The table collects the calculated electron affinity, ionisation energy and minimum direct gap of 12 films that contain zinc, obtained with PBE+D3 as implemented in CP2K 2026.2. Prior to these calculations, the structures were relaxed with PBE.

| crystal | crystal structure | film | electron affinity (eV) | ionisation energy (eV) | minimum direct gap (eV) |
|---|---|---|---|---|---|
| ZnGeO3(11-20) | R3c | 5.1 Å | 5.41 | 6.78 | 1.4 |
| ZnS(10-10) | wurtzite | 13.3 Å | 3.88 | 6.05 | 2.2 |
| ZnAlInO4(11-20) | R3m | 4.9 Å | 4.53 | 5.76 | 1.3 |
| Zn6Cd2SeS7(11-20) | – | 8 Å, Se at the surface | 3.89 | 6.13 | 2.2 |
| ZnAs(001) | Pbca | 7.6 Å | 3.90 | 4.75 | 1.0 |
| K4ZnP2(11-20) | R-3m | 8.5 Å | 2.54 | 2.78 | 0.2 |
| Zn3Te2S(10-10) | – | 11 Å, S at the surface | 4.28 | 5.51 | 1.2 |
| CaZn2As2(11-20) | P-3m1 | 6.3 Å | 3.67 | 4.28 | 0.6 |
| ZnIn2Se4(101) | I-42m | 15.7 Å | 4.91 | 5.76 | 0.9 |
| MgZnO2(10-10) | R-3m | 5.3 Å | 3.99 | 4.96 | 1.0 |
| MgZn3O4(11-20) | P3m1 | 6.6 Å | 4.23 | 6.00 | 1.8 |
| Zn3Te2Se(10-10) | – | 11 Å, Se at the surface | 4.09 | 5.48 | 1.4 |

When the table is divided into the 3 crystals that contain sulfur and the others, mean minimum direct gaps of 1.9 eV and 1.1 eV are found, respectively. In most cases, the ionisation energy is higher where the minimum direct gap is larger.

The tendency does not hold for Zn3Te2Se(10-10) and ZnIn2Se4(101). With a minimum direct gap of 1.4 eV, Zn3Te2Se(10-10) exceeds ZnIn2Se4(101) (0.9 eV), but its ionisation energy, 5.48 eV, is lower than that of ZnIn2Se4(101), 5.76 eV. In the comparison of ZnS(10-10) with ZnGeO3(11-20), a similar deviation is observed. The larger minimum direct gap is found for ZnS(10-10), with 2.2 eV against 1.4 eV, while the ionisation energy of ZnS(10-10), 6.05 eV, is lower than the 6.78 eV calculated for ZnGeO3(11-20).